Films with (11-20) faces: ionisation energy, surface energy and band gap

For 12 films with (11-20) faces, ionisation energy, surface energy and band gap were computed with PBEsol, using VASP, and are collected below.

\begin{tabular}{lrrrrr}
\hline
crystal & crystal structure & film & ionisation energy (eV) & surface energy (J/m²) & band gap (eV) \\
\hline
AlGa4As5(11-20) & R3m & 6.0 Å & 5.084 & 0.754 & 0.16 \\
Mg4AlSb(11-20) & R-3m & 4.7 Å & 3.692 & 0.604 & 0.39 \\
YScAlN3(11-20) & P3m1 & 4.8 Å & 3.478 & 2.562 & 0.62 \\
Al3InSb3As(11-20) & R3m & 4.3 Å & 4.290 & 0.716 & 0.83 \\
In2AsP(11-20) & R3m & 8.4 Å & 5.074 & 0.586 & 1.05 \\
SnPb2Se3(11-20) & P-3m1 & 4.3 Å & 4.620 & 0.261 & 1.24 \\
Al4C3(11-20) & R-3m & 6.7 Å & 4.804 & 1.957 & 1.41 \\
YH2Cl(11-20) & P6/mmm & 7.6 Å & 5.115 & 0.553 & 1.61 \\
AlInO3(11-20) & R3c & 7.7 Å & 6.618 & 1.390 & 1.77 \\
Zn3Cd2Te2S3(11-20) & R3m & 6.1 Å & 5.622 & 0.272 & 1.87 \\
CdZnS2(11-20) & R3m & 9.8 Å & 6.049 & 0.371 & 1.93 \\
Al2InP3(11-20) & P3m1 & 4.0 Å & 5.840 & 0.694 & 2.05 \\
\hline
\end{tabular}

Crystals with a larger band gap tend to have a higher ionisation energy as well, though not in every case. Not every pair follows the tendency. The band gap of Al3InSb3As(11-20) is larger than that of AlGa4As5(11-20) (0.83 eV versus 0.16 eV), while its ionisation energy of 4.290 eV is lower than the 5.084 eV of AlGa4As5(11-20). Among the 3 crystals that contain arsenic, the mean band gap comes to 0.68 eV, while the others have a mean of 1.43 eV.